### Films with (001) faces: work function and density of states near the Fermi level

Below are PBEsol results for 12 films with (001) faces. The calculations were run in GPAW and give the work function and density of states near the Fermi level of each crystal. Structural relaxation was done separately, using PBE.

```
crystal	crystal structure	film	work function (eV)	DOS within 0.2 eV of the Fermi level (states/eV per atom)
Pd2Pt(001)	I4/mmm	5.9 Å	5.163	2.3
Co(001)	fcc	19.4 Å	4.764	1.2
TiNbMo2(001)	–	10 Å, Nb at the surface	3.782	1.2
Fe(001)	bcc	14.2 Å	3.994	1.1
Ti2N(001)	rutile	7.6 Å	3.222	1.0
TiAl4(001)	C2/m	10.2 Å	3.852	0.6
HfNi4Si2Ge(001)	–	12 Å, Hf at the surface	3.450	0.5
VB(001)	Cmcm	7.4 Å	4.051	0.4
AuSb2(001)	Pa-3	13.6 Å	4.330	0.4
Hf2Nb3C5(001)	–	11 Å, Hf at the surface	3.416	0.3
HfTa2C3(001)	Immm	19.2 Å	4.306	0.3
YBi(001)	rock salt	9.5 Å	3.890	0.1
```

Knowing the work function of a crystal in this table does not help predict its density of states near the Fermi level.